**Mean nearest-neighbour distance and surface energy of films that contain nickel**

This brief covers 8 films that contain nickel. For each, it gives mean nearest-neighbour distance and surface energy. The values come from SevenNet-l3i5 calculations run in SevenNet 0.13.0.

```
crystal         crystal structure    film  mean nearest-neighbour distance (Å)  surface energy (J/m²)
Ni3Se4(001)                  C2/m   5.3 Å                               2.2777                   0.63
CoNiAs2(11-20)              P-3m1   9.0 Å                               2.3274                   0.99
NiCu2(111)               fluorite  12.7 Å                               2.3387                   1.07
NiRuSi2(001)                 P2_1   4.6 Å                               2.3656                   1.60
Al2CoNi(110)               P4/mmm   8.0 Å                               2.4339                   1.57
Al2NiRh(110)               P4/mmm   4.1 Å                               2.4349                   1.52
MgNi(110)               CsCl type  12.8 Å                               2.5953                   1.03
LaAlNiSb(100)              Pmn2_1   6.3 Å                               2.6408                   0.76
```

In this set, the surface energy does not follow the mean nearest-neighbour distance in any clear way. The mean nearest-neighbour distance spans from 2.2777 Å for Ni3Se4(001) to 2.6408 Å for LaAlNiSb(100).